# A table of change in volume per atom, density of states near the Fermi level and distance to the site's neighbours for point defects in crystals that contain tantalum

Below are 10 point defects in crystals that contain tantalum with their change in volume per atom, density of states near the Fermi level and distance to the site's neighbours, calculated with r2SCAN using VASP.

| crystal | crystal structure | defect | change in volume (%) | DOS within 0.4 eV of the Fermi level (states/eV per atom) | mean distance to neighbours (Å) |
|---|---|---|---|---|---|
| TaAs | WC type | 25% C, +1.5% biaxial strain in the (0001) plane | -4.48 | 0.42 | 2.4735 |
| TaNbC2 | C2/m | 25% Mo | -0.71 | 0.29 | 2.2487 |
| Hf2Ta2VC5 | R3m | 6.67% N | -0.33 | 0.29 | 2.2918 |
| Ta2N | P-31m | 16.7% O | 0.27 | 0.41 | 2.1756 |
| TaC | rock salt | Zr-doped, cell of 54 atoms | 0.55 | 0.30 | 2.2830 |
| TiTa2NbC4 | Cmmm | 12.5% B | 1.10 | 0.30 | 2.2380 |
| TaMoCN | P-6m2 | 25% B | 1.19 | 0.51 | 2.2835 |
| Ti3TaSi4 | Pmmm | 8.33% Zr | 1.32 | 0.54 | 2.8598 |
| TaSiC2 | P3m1 | 25% In | 2.13 | 0.23 | 2.1549 |
| TaMo5 | Cmmm | 20% Pb | 7.25 | 0.79 | 2.8656 |

Crystals with a larger distance to the site's neighbours tend to have a higher density of states near the Fermi level as well. Hf2Ta2VC5 with 6.67% N and Ta2N with 16.7% O go against this. Hf2Ta2VC5 with 6.67% N has the larger distance to the site's neighbours (2.2918 Å against 2.1756 Å), yet its density of states near the Fermi level is lower (0.29 states/eV per atom against 0.41 states/eV per atom). By density of states near the Fermi level, TaMo5 with 20% Pb comes out on top with 0.79 states/eV per atom and TaSiC2 with 25% In at the bottom with 0.23 states/eV per atom. Ti3TaSi4 with 8.33% Zr and TaMo5 with 20% Pb are almost level in distance to the site's neighbours, at 2.8598 Å and 2.8656 Å. In density of states near the Fermi level they are well apart, at 0.54 states/eV per atom and 0.79 states/eV per atom.